## Results for crystals that contain carbon (transverse speed of sound, longitudinal speed of sound and maximum zone-centre phonon frequency without LO shift)

For this table I ran SevenNet with SevenNet-0 on 12 crystals that contain carbon and took their transverse speed of sound, longitudinal speed of sound and maximum zone-centre phonon frequency without LO shift from the output.

```
crystal   structure  transverse speed of sound (km/s)  longitudinal speed of sound (km/s)  max. phonon at Γ, no LO shift (cm⁻¹)
Gd3ZnC        Pm-3m                               2.1                                3.99                                389.35
LaLuCO          R3m                               2.1                                4.32                                492.04
HfTiC           R3m                               2.2                                4.61                                541.50
ScNbInC      P6_3mc                               2.5                                5.19                                523.07
WSiC2        Pmc2_1                               2.8                                5.87                                741.22
CrMoC2         R-3m                               2.3                                6.40                                623.52
Ta3Nb2C5       C2/m                               3.4                                6.46                                539.34
HfNb2CN2       P3m1                               3.1                                6.72                                541.84
VW2MoC4        Pmm2                               3.4                                6.77                                743.87
SiCO4            P2                               4.8                                7.87                               1219.93
TiSiC2           Cm                               4.1                                8.78                                769.34
TiSiC2       P6_3mc                               4.3                                8.80                                742.02
```

As far as I can see, longitudinal speed of sound and maximum zone-centre phonon frequency without LO shift tend to rise together here. Ta3Nb2C5 and WSiC2 don't fit the trend. Although Ta3Nb2C5 has the higher longitudinal speed of sound (6.46 km/s versus 5.87 km/s), its maximum zone-centre phonon frequency without LO shift is lower: 539.34 cm⁻¹ against 741.22 cm⁻¹. TiSiC2 (P6_3mc) and SiCO4 likewise do not fit. Although the longitudinal speed of sound of TiSiC2 (P6_3mc) is higher (8.80 km/s versus 7.87 km/s), TiSiC2 (P6_3mc) has a maximum zone-centre phonon frequency without LO shift of 742.02 cm⁻¹, which is lower than the 1219.93 cm⁻¹ I got for SiCO4. If I take only the 4 crystals that contain silicon, the maximum zone-centre phonon frequency without LO shift averages 868.13 cm⁻¹. The others average 549.32 cm⁻¹.